# Point defects in crystals that contain silicon: outward shift of the neighbours and maximum shift of a host atom

This table holds calculated outward shift of the neighbours and maximum shift of a host atom for 15 point defects in crystals that contain silicon. The method is PBE, and the program is GPAW.

<table>
<tr><th>crystal</th><th>crystal structure</th><th>defect</th><th>mean outward shift of neighbours (Å)</th><th>max. shift of a host atom (Å)</th></tr>
<tr><td>SiGeSn</td><td>Pm</td><td>Sn-on-Si antisite (next to 2 Ge, 1 Si and 1 Sn), cell of 24 atoms</td><td>0.172</td><td>0.20</td></tr>
<tr><td>Si2GeC3</td><td>P3m1</td><td>Ge vacancy, cell of 23 atoms</td><td>0.159</td><td>0.18</td></tr>
<tr><td>Zr2SiGeO8</td><td>Cmm2</td><td>Zr vacancy (site 2 of 2), cell of 23 atoms</td><td>0.117</td><td>0.16</td></tr>
<tr><td>Si3Ge</td><td>P3m1</td><td>Ge-on-Si antisite (site 6 of 9), cell of 36 atoms</td><td>0.044</td><td>0.05</td></tr>
<tr><td>Si7Ge5</td><td>P3m1</td><td>Ge-on-Si antisite (site 4 of 7), cell of 48 atoms</td><td>0.038</td><td>0.05</td></tr>
<tr><td>Co3IrSi4</td><td>R3</td><td>Si vacancy (next to 5 Co, 2 Ir and 6 Si), cell of 31 atoms</td><td>-0.025</td><td>0.16</td></tr>
<tr><td>Si7Ge</td><td>Cm</td><td>Si-on-Ge antisite, cell of 32 atoms</td><td>-0.037</td><td>0.05</td></tr>
<tr><td>Co3IrSi3Ge</td><td>R3</td><td>Ir vacancy, cell of 31 atoms</td><td>-0.097</td><td>0.19</td></tr>
<tr><td>Si5GeC4</td><td>Cm</td><td>C vacancy (site 1 of 4), cell of 29 atoms</td><td>-0.115</td><td>0.34</td></tr>
<tr><td>Si11Ge</td><td>P3m1</td><td>Si vacancy (site 10 of 11), cell of 35 atoms</td><td>-0.147</td><td>0.27</td></tr>
<tr><td>Si5Ge7</td><td>Cm</td><td>Ge vacancy (site 7 of 7), cell of 35 atoms</td><td>-0.255</td><td>0.39</td></tr>
<tr><td>SiGe5</td><td>Imm2</td><td>Si vacancy, cell of 29 atoms</td><td>-0.281</td><td>0.31</td></tr>
<tr><td>SiGe15</td><td>P3m1</td><td>Ge vacancy (site 6 of 15), cell of 47 atoms</td><td>-0.328</td><td>0.35</td></tr>
<tr><td>Si3Ge3SnC</td><td>Cm</td><td>C-on-Ge antisite (site 2 of 3), cell of 32 atoms</td><td>-0.351</td><td>0.40</td></tr>
<tr><td>Si3Sn</td><td>R3</td><td>Sn vacancy (site 3 of 3), cell of 23 atoms</td><td>-0.599</td><td>1.98</td></tr>
</table>

The 3 entries that contain tin average 0.86 Å in maximum shift of a host atom, against 0.21 Å for all other entries. Crystals with a larger maximum shift of a host atom mostly have a smaller outward shift of the neighbours. Against this tendency, the maximum shift of a host atom of the Sn-on-Si antisite in SiGeSn exceeds that of the Si-on-Ge antisite in Si7Ge (0.20 Å against 0.05 Å), while its outward shift of the neighbours is larger: 0.172 Å against -0.037 Å. A further exception is the Ge vacancy in Si2GeC3 against the Ge-on-Si antisite in Si7Ge5: its maximum shift of a host atom is larger (0.18 Å against 0.05 Å), but its outward shift of the neighbours is larger (0.159 Å against 0.038 Å).